# Table: ionisation energy and electron affinity, films with (001) faces

Below are 18 films with (001) faces with their ionisation energy and electron affinity. All values were calculated in VASP 6.6.1 at the PBEsol level.

```
crystal,crystal structure,film,ionisation energy (eV),electron affinity (eV)
ThS2(001),Pnma,4.3 Å,6.83,3.8
CdSnO3(001),Pnma,11.0 Å,6.66,5.9
MgSiO3(001),C2/c,9.8 Å,6.20,3.2
Ta2ZnO6(001),C2,5.8 Å,5.98,2.1
GeSnO4(001),P-42_1m,18.3 Å,5.83,5.7
CsCl(001),rock salt,13.8 Å,5.82,1.1
NaMoF6(001),Fm-3m,4.2 Å,5.22,5.1
Ge(001),P4_32_12,"8.8 Å, H-capped",5.10,3.8
ZnP2(001),P4_12_12,13.8 Å,5.03,3.6
SrCO3(001),Pnma,4.2 Å,5.02,1.2
Si(001),diamond,"12.2 Å, H-capped",4.94,4.0
OsS2(001),Pa-3,8.4 Å,4.88,4.4
AlN(001),–,"10 Å, Al at the surface",4.85,1.5
GeTe(001),rock salt,10.7 Å,4.69,4.2
MnF2(001),rutile,6.6 Å,4.61,3.0
PbS(001),rock salt,5.9 Å,4.44,2.9
Sc3In2N5(001),–,"11 Å, In at the surface",4.04,3.9
SnTe(001),rock salt,6.3 Å,3.88,3.4
```

Range of ionisation energy: from 3.88 eV for SnTe(001) up to 6.83 eV for ThS2(001). No clear trend links the electron affinity to the ionisation energy here. Matching ionisation energy does not mean matching electron affinity here. Ge(001) (5.10 eV) has an electron affinity of 3.8 eV, SrCO3(001) (5.02 eV) one of 1.2 eV. Split by whether they contain oxygen: 5 crystals do, with a mean ionisation energy of 5.94 eV, and the rest average 4.95 eV.